### Calculated effective electron mass and minimum direct gap for a set of sheets that contain selenium

The table below gives the effective electron mass and minimum direct gap of 10 sheets that contain selenium, all calculated with LDA in SIESTA. These values rest on structures relaxed with r2SCAN+D3(BJ).

```
crystal,form,electron mass (mₑ),minimum direct gap (eV)
MoTeSe,2 layers,0.60,0.733
WMoSe2S2,2 layers,0.46,1.472
Hf2Se3S,single layer,0.34,0.696
SnSeS,2 layers,0.32,1.205
AgBiP2Se6,single layer,0.20,1.560
Ga3In3Te2Se4,single layer,0.15,1.278
In2SeS,3 layers,0.15,0.901
In2Se3,2 layers,0.15,0.797
Ga3InSe4,single layer,0.15,1.884
GaInSe2,2 layers,0.14,1.028
```

For this set, the minimum direct gap and the effective electron mass appear unrelated. Averaged over the 5 crystals that contain indium, the effective electron mass is 0.15 mₑ, against 0.38 mₑ for the rest.